Calculated change in volume per atom, maximum gap near the Fermi level and distance to the site's neighbours of gallium-doped crystals

This table covers 11 gallium-doped crystals. The change in volume per atom, maximum gap near the Fermi level and distance to the site's neighbours shown for each were computed with PBE, and the runs were done in VASP.

```
crystal  crystal structure                                                               defect  change in volume (%)  max. gap near the Fermi level (eV)  mean distance to neighbours (Å)
Si3Ge                P-4m2                                           Ga-doped, cell of 32 atoms                 0.526                               0.321                           2.4109
Zn6Te5S                 Cm                                           Ga-doped, cell of 36 atoms                 1.129                               0.412                           2.7793
GeC            zinc blende                                           Ga-doped, cell of 32 atoms                 4.837                               0.731                           2.2675
ZrSiC2                P3m1                                           Ga-doped, cell of 36 atoms                 1.052                               0.738                           2.1186
GeSn3O8               Pmmm                                           Ga-doped, cell of 24 atoms                −2.011                               0.783                           1.9976
SnO2                  Cmmm  Ga-doped, −2.4% biaxial strain in the (110) plane, cell of 24 atoms                −0.335                               1.174                           2.0092
MgZnO2                Amm2                                           Ga-doped, cell of 24 atoms                 1.984                               1.207                           2.1001
Mg3ZnO4               P3m1                                           Ga-doped, cell of 32 atoms                 0.888                               2.123                           1.9293
Mg2ZnO3              P-3m1                                           Ga-doped, cell of 24 atoms                 2.054                               2.377                           2.1771
MgHfN2               I-42d                                           Ga-doped, cell of 32 atoms                −1.286                               2.570                           2.0025
SiO2                P6_322                                           Ga-doped, cell of 36 atoms                 2.503                               5.144                           1.8272
```

Crystals with a larger distance to the site's neighbours mostly have a smaller maximum gap near the Fermi level, though the trend is not strict. Compare Ga-doped Mg2ZnO3 and Ga-doped GeSn3O8. The distance to the site's neighbours is larger for Ga-doped Mg2ZnO3 (2.1771 Å against 1.9976 Å), but the maximum gap near the Fermi level of Ga-doped Mg2ZnO3 is larger (2.377 eV against 0.783 eV), contrary to the trend. Taking only the 3 crystals that contain germanium, the mean maximum gap near the Fermi level is 0.612 eV. The remaining crystals average 1.968 eV. The maximum gap near the Fermi level spans from 0.321 eV for Ga-doped Si3Ge to 5.144 eV for Ga-doped SiO2.